Crystals of two elements: maximum zone-centre phonon frequency without LO shift and mean nearest-neighbour distance

The following table collects maximum zone-centre phonon frequency without LO shift and mean nearest-neighbour distance for 8 crystals of two elements. These are calculated values, obtained with rVV10 using the unnamed plane-wave code.

| crystal | max. phonon at Γ, no LO shift (cm⁻¹) | mean nearest-neighbour distance (Å) |
|---|---|---|
| InSe (R3m) | 210.8 | 2.701 |
| CrBr3 (R-3) | 283.3 | 2.531 |
| HfS2 (CdI2 type) | 321.5 | 2.569 |
| SnS2 (R-3m) | 329.9 | 2.619 |
| CoCl3 (P3_212) | 348.1 | 2.270 |
| SiSe2 (CdI2 type) | 435.7 | 2.511 |
| BAs (Fmm2) | 804.0 | 1.960 |
| C5Cl4 (P2_1/c) | 1494.2 | 1.548 |

There is a tendency in the table for the maximum zone-centre phonon frequency without LO shift to be lower where the mean nearest-neighbour distance is larger. An exception is SnS2. Its mean nearest-neighbour distance (2.619 Å) is larger than that of CrBr3 (2.531 Å), while its maximum zone-centre phonon frequency without LO shift (329.9 cm⁻¹) is higher than that of CrBr3 (283.3 cm⁻¹). The maximum zone-centre phonon frequency without LO shift ranges from 210.8 cm⁻¹ for InSe to 1494.2 cm⁻¹ for C5Cl4.